## Calculated maximum shift of a host atom, defect formation energy and outward shift of the neighbours of point defects in crystals that contain silicon

The following table contains the maximum shift of a host atom, defect formation energy and outward shift of the neighbours of 18 point defects in crystals that contain silicon. All values are calculated, using PET-OMat-S in UPET 0.3.1.

```
crystal      crystal structure                                                            defect  max. shift of a host atom (Å)  defect formation energy (eV)  mean outward shift of neighbours (Å)
Pd2Si                    P-62m                        Si vacancy (site 1 of 2), cell of 26 atoms                           0.75                           0.0                                 0.083
TaWSi2C4                  P3m1                                      Ta vacancy, cell of 31 atoms                           0.17                           3.2                                 0.045
BeSiAs2                  I-42d                                      As vacancy, cell of 31 atoms                           0.38                           3.0                                 0.023
WSiGe                     Fmm2  Ge-on-Si antisite (next to 3 Ge, 2 Si and 5 W), cell of 27 atoms                           0.03                           0.6                                 0.023
W2Si3Ge                   Cmmm  Ge-on-Si antisite (next to 1 Ge, 4 Si and 5 W), cell of 24 atoms                           0.03                           0.7                                 0.023
Si7C                     P-4m2                                       C vacancy, cell of 31 atoms                           0.32                           0.8                                 0.005
Zr3Ti3SiGe2              P-62m                                      Ti vacancy, cell of 26 atoms                           0.16                           2.6                                -0.019
Si2GeN4                  I-42d                                       N vacancy, cell of 27 atoms                           0.18                           3.7                                -0.029
SiGe7                     P3m1                 Si-on-Ge antisite (site 5 of 7), cell of 32 atoms                           0.05                           0.0                                -0.040
Si3Ge2                    Imm2                Si-on-Ge antisite (next to 4 Ge), cell of 30 atoms                           0.05                           0.1                                -0.046
Ni4Si3Ge                    Pm                               Si-on-Ge antisite, cell of 32 atoms                           0.08                          -0.4                                -0.051
HfSiC2                     R3m               C vacancy (next to 3 Hf and 1 Si), cell of 27 atoms                           0.11                           0.8                                -0.055
TiNbMoSi6                   P2                                      Nb vacancy, cell of 35 atoms                           0.17                           3.8                                -0.070
SrTiSi2                 Pmc2_1                        Si vacancy (4-fold site), cell of 31 atoms                           0.11                           1.1                                -0.078
MnFe2Co6Si3             I4/mmm              Co vacancy (next to 4 Fe and 4 Si), cell of 23 atoms                           0.15                           1.0                                -0.094
Hf2MoSiC4                 P3m1                               Si-on-Mo antisite, cell of 32 atoms                           0.13                           0.0                                -0.094
LaYPt4Si4                 Cmmm                        Pt vacancy (site 1 of 2), cell of 29 atoms                           0.19                           2.9                                -0.146
Si5Ge3Sn2                   Cm                       Sn vacancy (next to 4 Ge), cell of 29 atoms                           0.56                           2.1                                -0.430
```

Of the crystals in the table, the Si vacancy in Pd2Si has the largest outward shift of the neighbours (0.083 Å) and the Sn vacancy in Si5Ge3Sn2 the smallest (-0.430 Å). For these crystals, knowing the outward shift of the neighbours gives little indication of the defect formation energy.